### Films with (11-20) faces that contain sulfur: surface energy and mean nearest-neighbour distance

Consider 10 films with (11-20) faces that contain sulfur. For each of them, surface energy and mean nearest-neighbour distance were calculated with PET-OMat-S, using UPET, and the results are collected in the table.

\begin{tabular}{lrrrr}
\hline
crystal & crystal structure & film & surface energy (J/m²) & mean nearest-neighbour distance (Å) \\
\hline
ZnCuS2(11-20) & P3m1 & 3.7 Å & 0.34 & 2.203 \\
CrAuS2(11-20) & R-3m & 3.6 Å & 0.43 & 2.280 \\
Zn2SeS(11-20) & P3m1 & 3.9 Å & 0.24 & 2.307 \\
Zn3Cd2S5(11-20) & R3m & 6.0 Å & 0.35 & 2.363 \\
Mn2SeS(11-20) & P3m1 & 6.0 Å & 0.41 & 2.412 \\
Zn3Cd2Te2S3(11-20) & R3m & 4.2 Å & 0.12 & 2.419 \\
Cd5SeS4(11-20) & R3m & 8.3 Å & 0.32 & 2.524 \\
CdHgSeS(11-20) & P3m1 & 6.4 Å & 0.20 & 2.550 \\
Cd4Te2SeS(11-20) & R3m & 6.6 Å & 0.22 & 2.664 \\
KScTeS(11-20) & R3m & 4.1 Å & 0.20 & 2.727 \\
\hline
\end{tabular}

Next, set mean nearest-neighbour distance against surface energy. On the whole, the crystals with a larger mean nearest-neighbour distance are those with a lower surface energy. Compare Cd4Te2SeS(11-20) with Zn3Cd2Te2S3(11-20). With 2.664 Å against 2.419 Å, Cd4Te2SeS(11-20) has the larger mean nearest-neighbour distance, and still its surface energy is higher: 0.22 J/m² against 0.12 J/m². Turning to Mn2SeS(11-20) and ZnCuS2(11-20), we meet another exception. The mean nearest-neighbour distance is larger for Mn2SeS(11-20) (2.412 Å) than for ZnCuS2(11-20) (2.203 Å), yet the surface energy of Mn2SeS(11-20) is higher, at 0.41 J/m² compared with 0.34 J/m² for ZnCuS2(11-20). The surface energy ranges from 0.12 J/m² for Zn3Cd2Te2S3(11-20) up to 0.43 J/m² for CrAuS2(11-20).